Below are 7 crystals that contain magnesium. For each, band gap, mean nearest-neighbour distance and effective hole mass were computed with PBE in Quantum ESPRESSO.

```json
[
  {"crystal": "BaMgSe2 (R-3m)", "band gap (eV)": 1.8, "mean nearest-neighbour distance (Å)": 2.9651, "hole mass (mₑ)": 0.36},
  {"crystal": "MgTe (zinc blende)", "band gap (eV)": 2.3, "mean nearest-neighbour distance (Å)": 2.8185, "hole mass (mₑ)": 0.42},
  {"crystal": "Mg4ZnS5 (C2/m)", "band gap (eV)": 1.9, "mean nearest-neighbour distance (Å)": 2.5877, "hole mass (mₑ)": 0.64},
  {"crystal": "MgCd3Se2S2 (P3m1)", "band gap (eV)": 1.0, "mean nearest-neighbour distance (Å)": 2.5827, "hole mass (mₑ)": 0.36},
  {"crystal": "MgCd3S4 (P-4m2)", "band gap (eV)": 1.4, "mean nearest-neighbour distance (Å)": 2.5324, "hole mass (mₑ)": 0.40},
  {"crystal": "MgSiO3 (R3c)", "band gap (eV)": 5.1, "mean nearest-neighbour distance (Å)": 1.8199, "hole mass (mₑ)": 1.85},
  {"crystal": "MgBeO2 (Cm)", "band gap (eV)": 4.3, "mean nearest-neighbour distance (Å)": 1.7477, "hole mass (mₑ)": 1.18}
]
```

The largest band gap belongs to MgSiO3 (5.1 eV), and the smallest band gap to MgCd3Se2S2 (1.0 eV). Crystals with a larger effective hole mass tend to have a larger band gap. One exception is Mg4ZnS5. Its effective hole mass is larger than that of MgTe, 0.64 mₑ against 0.42 mₑ. Yet its band gap is smaller, 1.9 eV against 2.3 eV. The crystals that contain sulfur, 3 of them, have a mean band gap of 1.4 eV. For those that do not, it is 3.4 eV. Measured band gaps are usually larger than those from PBE.